### Films with (110) faces that contain tungsten and their calculated mean nearest-neighbour distance and density of states near the Fermi level

Calculations with SIESTA at the PBE level supply the mean nearest-neighbour distance and density of states near the Fermi level of the 8 films with (110) faces that contain tungsten assembled in the table.

```
crystal        crystal structure                     film  mean nearest-neighbour distance (Å)  DOS within 0.2 eV of the Fermi level (states/eV per atom)
WMoN(110)                 I4_1md                    7.5 Å                                2.033                                                       0.60
Nb2W3(110)                     –  11 Å, Nb at the surface                                2.755                                                       0.68
W(110)                         –   11 Å, W at the surface                                2.712                                                       0.71
WP(110)                   I4_1md                    6.8 Å                                2.375                                                       0.76
Ti2W3(110)                     –  11 Å, Ti at the surface                                2.734                                                       1.11
Cr3Co5W2(110)                  –    9 Å, W at the surface                                2.459                                                       1.18
WMo(110)                       –    9 Å, W at the surface                                2.689                                                       0.75
Ta2W3(110)                     –  11 Å, Ta at the surface                                2.756                                                       0.60
```

Knowing the density of states near the Fermi level of a crystal in this set says little about its mean nearest-neighbour distance, since the two vary without any evident pattern.